**Calculated volume per atom and density for crystals of space group P2**

We calculated the volume per atom and density of 18 crystals of space group P2 with PET-OMAD-S, using UPET. The results are shown in the table below. The mean atomic mass in the table comes from the formula of each crystal, not from the calculations.

```
crystal     volume per atom (Å³)  density (g/cm³)  mean atomic mass (u)
TiSiGeO6                   16.68              2.7                  27.2
Ti2Al5Ag                   16.07              4.4                  42.3
Zr2HfTiO8                  13.36              5.6                  44.7
HfSiSnO6                   19.93              3.9                  46.8
TaAl2BiO8                  10.44              7.6                  47.7
YScTa2O8                   12.03              7.2                  52.0
ZnCuW2O8                   10.83              8.0                  52.0
ZrTaVSi6                   14.34              6.3                  54.6
TiTaMoSi6                  13.77              6.6                  54.8
Ti3WSi5Ge3                 14.25              6.7                  57.1
CaHfTa2O8                  12.24              8.0                  59.0
LaYTa2O8                   13.13              7.6                  59.8
HfTiWSi6                   14.24              7.5                  64.3
ZrTaWMoSi8                 14.20              7.6                  64.7
Zr3WSi5Ge3                 15.93              7.1                  68.0
ZnCd5SeS5                  24.24              4.9                  72.2
Ta3Mo3C5N                  10.62             11.8                  75.4
Hf3WSi5Ge3                 15.66              9.5                  89.8
```

In this table, a larger volume per atom mostly comes with a lower density. We should read this as a tendency, since not every pair of crystals follows it. We can see an exception when we compare Hf3WSi5Ge3 with YScTa2O8. Hf3WSi5Ge3 has the larger volume per atom (15.66 Å³ against 12.03 Å³), and yet its density of 9.5 g/cm³ is higher than the 7.2 g/cm³ of YScTa2O8.

Density is the mean atomic mass divided by the volume per atom. For Hf3WSi5Ge3 the mean atomic mass is 89.8 u, while for YScTa2O8 it is 52.0 u. This difference in mass explains why Hf3WSi5Ge3 is denser than YScTa2O8, even with its larger volume per atom. Let us look at one more case that does not follow the pattern. For Zr3WSi5Ge3 the volume per atom is 15.93 Å³ and for Zr2HfTiO8 it is 13.36 Å³, so Zr3WSi5Ge3 has the larger volume per atom. Even so, its density of 7.1 g/cm³ is higher than the value of 5.6 g/cm³ for Zr2HfTiO8. Although each atom in Zr3WSi5Ge3 takes up more room than in Zr2HfTiO8, Zr3WSi5Ge3 is still the denser of the two. This follows from density being the mean atomic mass divided by the volume per atom: the atoms of Zr3WSi5Ge3 are heavier on average, at 68.0 u compared with 44.7 u.